Each row holds one of 6 crystals of two elements, with its bulk modulus, shear modulus and elastic constant C44 as calculated by SevenNet-0 in SevenNet 0.13.0.

| crystal | structure | bulk modulus (GPa) | shear modulus (GPa) | C44 (GPa) |
|---|---|---|---|---|
| Co2P | antifluorite | 202.2 | 56 | 53.8 |
| TiO2 | fluorite | 264.0 | 96 | 49.1 |
| Al2Pt | antifluorite | 125.0 | 28 | 35.9 |
| TiAg3 | Cu3Au type | 91.0 | 21 | 28.6 |
| CuSe | zinc blende | 71.5 | 14 | 19.9 |
| Li3Bi | Fm-3m | 29.4 | 8 | 15.2 |

The table's highest elastic constant C44 belongs to Co2P (53.8 GPa), its lowest to Li3Bi (15.2 GPa). The elastic constant C44 and the shear modulus tend to rise together: a higher elastic constant C44 usually comes with a higher shear modulus. The tendency does not hold for Co2P and TiO2. Although Co2P has a higher elastic constant C44 (53.8 GPa, against 49.1 GPa for TiO2), its shear modulus of 56 GPa is lower than the 96 GPa of TiO2.